### Calculated bulk modulus, Young's modulus and Poisson's ratio of crystals of three elements

Listed are 19 crystals of three elements together with their bulk modulus, Young's modulus and Poisson's ratio. The numbers come from calculations with PBEsol, run in the unnamed code.

```
crystal,bulk modulus (GPa),Young's modulus (GPa),Poisson's ratio
Zn3CdO4 (Pm-3m),172,160.09,0.3450
SnSiO4 (C222_1),10,31.54,-0.0037
Y3InN4 (I4/mmm),168,272.42,0.2297
WMoC (Pmn2_1),335,445.57,0.2783
Ca3SiTe (P-6m2),37,42.34,0.3100
Zr2Hf2C (P4/mmm),142,166.59,0.3040
AlCo2Ag (P4/mmm),173,180.33,0.3267
YAlO3 (Imma),199,264.94,0.2782
AlPO4 (C222_1),11,46.56,-0.1826
Hg2SeS (P3m1),55,40.81,0.3765
YSc3Cu4 (Im-3m),92,107.35,0.3052
TiSiO4 (C2),13,31.05,0.0923
IrW3O8 (Immm),281,273.32,0.3377
ScGaO3 (R-3),201,216.82,0.3204
K4Br3Cl (Im-3m),19,25.59,0.2775
CuAg5Sn6 (R-3),77,67.10,0.3546
ZrVMo2 (P2/m),192,140.46,0.3781
WPN (P3m1),261,378.88,0.2583
MgAu2P (Cmcm),77,63.55,0.3630
```

At 335 GPa, WMoC tops the table in bulk modulus, while SnSiO4 sits at the bottom with 10 GPa. As a rough rule in this set, the higher the Young's modulus, the higher the bulk modulus, with some pairs breaking the pattern. There are exceptions, Y3InN4 among them. Its Young's modulus (272.42 GPa) is higher than that of ZrVMo2 (140.46 GPa), while its bulk modulus (168 GPa) is lower than that of ZrVMo2 (192 GPa). The same kind of exception appears for SnSiO4 and K4Br3Cl. The Young's modulus of SnSiO4 is higher (31.54 GPa against 25.59 GPa for K4Br3Cl), and still its bulk modulus is lower, with 10 GPa compared with 19 GPa.